## Point defects in crystals that contain tellurium: maximum gap near the Fermi level, maximum shift of a host atom, outward shift of the neighbours and defect formation energy

The following table covers 10 point defects in crystals that contain tellurium. The maximum gap near the Fermi level, maximum shift of a host atom, outward shift of the neighbours and defect formation energy given there were calculated in GPAW with PBEsol.

<table>
<tr><th>crystal</th><th>crystal structure</th><th>defect</th><th>max. gap near the Fermi level (eV)</th><th>max. shift of a host atom (Å)</th><th>mean outward shift of neighbours (Å)</th><th>defect formation energy (eV)</th></tr>
<tr><td>Bi3SbTe6</td><td>–</td><td>Te-on-Bi antisite (site 1 of 3), sheet, cell of 20 atoms</td><td>0.25</td><td>0.427</td><td>0.02</td><td>1.2</td></tr>
<tr><td>BiSbTe2Se</td><td>–</td><td>Te vacancy (site 4 of 4), sheet, cell of 19 atoms</td><td>0.27</td><td>0.157</td><td>-0.08</td><td>1.1</td></tr>
<tr><td>GeTe</td><td>R3m</td><td>Ge-on-Te antisite, +1.6% biaxial strain in the (0001) plane, cell of 32 atoms</td><td>0.28</td><td>0.292</td><td>-0.21</td><td>1.4</td></tr>
<tr><td>Ge2TeS</td><td>Cm</td><td>Te-on-S antisite (site 1 of 2), cell of 32 atoms</td><td>0.30</td><td>0.223</td><td>0.20</td><td>0.6</td></tr>
<tr><td>Cd4TeSe3</td><td>P-43m</td><td>Te-on-Cd antisite, cell of 32 atoms</td><td>0.40</td><td>0.246</td><td>0.14</td><td>2.5</td></tr>
<tr><td>BiSb3Te6</td><td>–</td><td>Te vacancy (site 5 of 6), sheet, cell of 19 atoms</td><td>0.42</td><td>0.244</td><td>-0.09</td><td>1.2</td></tr>
<tr><td>CdPb4Te4S</td><td>R3m</td><td>Cd-on-Pb antisite (site 1 of 4), cell of 30 atoms</td><td>0.46</td><td>0.200</td><td>-0.16</td><td>0.3</td></tr>
<tr><td>GeSb2Te3S</td><td>–</td><td>Sb vacancy (site 2 of 2), sheet, cell of 27 atoms</td><td>0.48</td><td>0.245</td><td>-0.06</td><td>1.8</td></tr>
<tr><td>MoTe2</td><td>–</td><td>Mo-on-Te antisite, sheet, cell of 36 atoms</td><td>0.63</td><td>0.320</td><td>0.29</td><td>3.9</td></tr>
<tr><td>ScGeBiTe4</td><td>–</td><td>Te vacancy (next to 3 Ge and 3 Sc), sheet, cell of 27 atoms</td><td>0.67</td><td>0.627</td><td>-0.10</td><td>2.5</td></tr>
</table>

In the table, the Te vacancy in ScGeBiTe4 has the largest maximum shift of a host atom and the Te vacancy in BiSbTe2Se the smallest maximum shift of a host atom, with values of 0.627 Å and 0.157 Å respectively. The maximum shift of a host atom and the defect formation energy tend to rise together: crystals with a larger maximum shift of a host atom mostly show a higher defect formation energy. An exception can be seen in the Te-on-Bi antisite in Bi3SbTe6, whose maximum shift of a host atom (0.427 Å) is larger than that of the Te-on-Cd antisite in Cd4TeSe3 (0.246 Å), while its defect formation energy (1.2 eV) is lower than that of the Te-on-Cd antisite in Cd4TeSe3 (2.5 eV). For clarity, the defects carry no charge, and the energies assume that atoms are exchanged with the pure elements.